### Table of Debye temperature and longitudinal speed of sound for crystals of the Cu3Au type

This table holds calculated values of the Debye temperature and longitudinal speed of sound for 13 crystals of the Cu3Au type. All calculations used PBE and were run in SIESTA 5.4.2.

```
crystal  elastic Debye temperature (K)  longitudinal speed of sound (km/s)
LuIn3                            188.7                                 3.2
Au3Pd                            150.0                                 3.2
ZnAu3                            154.2                                 3.2
CuAu3                            169.3                                 3.2
Cd3Pd                            206.4                                 3.6
Pt3Sn                            239.9                                 4.0
FePt3                            295.8                                 4.4
FePd3                            325.0                                 4.8
PtIr3                            364.1                                 4.9
ZrIr3                            388.5                                 5.2
VZn3                             437.3                                 5.5
FeNi3                            466.2                                 5.8
Al3Cu                            416.6                                 6.0
```

- In most cases, the crystal with the higher Debye temperature also has the higher longitudinal speed of sound.
- Against the tendency, the longitudinal speed of sound of VZn3 is lower than that of Al3Cu (5.5 km/s against 6.0 km/s), even though VZn3 has the higher Debye temperature (437.3 K against 416.6 K).
- If we take only the 3 crystals that contain gold, the mean longitudinal speed of sound is 3.2 km/s, compared with 4.7 km/s for the remaining ones.